**Calculated minimum optical phonon frequency, density and elastic constant C11 for crystals of three elements**

The following table covers 9 crystals of three elements. It shows their calculated minimum optical phonon frequency, density and elastic constant C11, obtained with optB88-vdW in SIESTA.

| crystal | structure | min. optical phonon at Γ (cm⁻¹) | density (g/cm³) | C11 (GPa) |
|---|---|---|---|---|
| La2PN | P4/mmm | -199.4 | 5.67 | 155.0 |
| HfSeS | P3m1 | 102.5 | 6.69 | 131.1 |
| KHgCl3 | cubic perovskite | -34.1 | 3.80 | 62.6 |
| V6NiCu | Pm-3 | 147.7 | 6.91 | 363.2 |
| RbHgBr3 | cubic perovskite | 15.3 | 5.02 | 56.6 |
| Y2InN3 | P-3m1 | 92.9 | 6.51 | 303.8 |
| Y4PN3 | Pm-3m | -61.9 | 5.26 | 276.4 |
| SrPbF4 | R-3m | 63.4 | 6.12 | 111.5 |
| Al2SeS | R3m | 73.4 | 2.84 | 97.0 |

V6NiCu has the highest elastic constant C11 in the table, 363.2 GPa. At the other end, RbHgBr3 has the lowest elastic constant C11, 56.6 GPa. Compare the columns for elastic constant C11 and density. Where the elastic constant C11 is higher, the density is mostly higher too. The tendency does not hold everywhere. Take Y4PN3 and HfSeS. The elastic constant C11 of Y4PN3 is 276.4 GPa and that of HfSeS is 131.1 GPa, so Y4PN3 has the higher elastic constant C11. Even so, the density of Y4PN3 is lower than that of HfSeS, 5.26 g/cm³ compared with 6.69 g/cm³. The 3 crystals that contain nitrogen have a mean elastic constant C11 of 245.1 GPa. For the rest, the mean is 137.0 GPa.

A negative value in this phonon table is not a real frequency. It is an imaginary one, and its presence tells us the structure is not stable in this form.